# Crystals that contain silicon: bulk modulus, mean nearest-neighbour distance, density and Young's modulus

For 7 crystals that contain silicon, the table gives the bulk modulus, mean nearest-neighbour distance, density and Young's modulus as calculated with MACE-MPA-0 in MACE 0.3.16.

```
crystal      structure  bulk modulus (GPa)  mean nearest-neighbour distance (Å)  density (g/cm³)  Young's modulus (GPa)
TiSiO4         P-42_1m                 249                                 1.82             4.20                 378.44
Cr3MoSi4            R3                 184                                 2.38             5.72                 264.62
CoPtSi2         Pmn2_1                 192                                 2.34             9.53                 224.29
Ta3Pt3SiGe2        P-6                 224                                 2.50            15.09                 159.05
Ta2SiC            Pmm2                 184                                 2.36            11.52                 142.48
SiGe            Pmc2_1                  78                                 2.39             3.85                 112.44
La2CuSi         P4/mmm                  47                                 3.18             6.15                  20.81
```

In this table, no clear link between the bulk modulus and the density can be seen. At the top of the range of density is Ta3Pt3SiGe2 with 15.09 g/cm³. At the bottom is SiGe with 3.85 g/cm³.